Crystals that contain silicon compared by volume per atom, Fermi velocity and density

The table lists the volume per atom, Fermi velocity and density of 6 crystals that contain silicon, all calculated with r2SCAN in VASP.

```
crystal         volume per atom (Å³)  mean Fermi velocity (×10⁵ m/s)  density (g/cm³)
GeSiC2 (Pmm2)                 11.639                            7.67            4.449
W2SiC (R-3m)                  12.549                            5.26           13.490
Mo3Si (Fm-3m)                 14.737                            4.85            8.900
TiSi (R-3m)                   14.945                            4.29            4.219
Zr2SiGe (Immm)                18.855                            4.72            6.234
SiSb (P6/mmm)                 22.616                           14.05            5.501
```

The density is highest for W2SiC at 13.490 g/cm³ and lowest for TiSi at 4.219 g/cm³. The Fermi velocity and the density show no clear relation in this table.